Data brief on crystals with the rutile structure: density of states near the Fermi level, c-axis Drude plasma energy and lattice parameter a

Below are the density of states near the Fermi level, c-axis Drude plasma energy and lattice parameter a of 6 crystals with the rutile structure, each calculated with r2SCAN using the unnamed plane-wave code.

| crystal | DOS within 0.2 eV of the Fermi level (states/eV per atom) | c-axis Drude plasma energy (eV) | a (Å) |
|---|---|---|---|
| TiH2 | 0.30 | 2.171 | 4.023 |
| OsO2 | 0.38 | 3.155 | 4.465 |
| IrO2 | 0.47 | 3.194 | 4.487 |
| Mo2N | 0.65 | 4.903 | 5.041 |
| Ti2N | 0.45 | 5.184 | 4.935 |
| Si2N | 0.24 | 6.428 | 6.844 |

The largest lattice parameter a in the table belongs to Si2N, at 6.844 Å, and the smallest to TiH2, at 4.023 Å. On the whole, the lattice parameter a follows the c-axis Drude plasma energy: a higher c-axis Drude plasma energy mostly comes with a larger lattice parameter a. Compare Ti2N with Mo2N: Ti2N has the higher c-axis Drude plasma energy (5.184 eV versus 4.903 eV), but a lattice parameter a (4.935 Å) that is smaller than that of Mo2N (5.041 Å). Mean lattice parameter a: 5.607 Å for the 3 crystals that contain nitrogen, 4.325 Å for all others.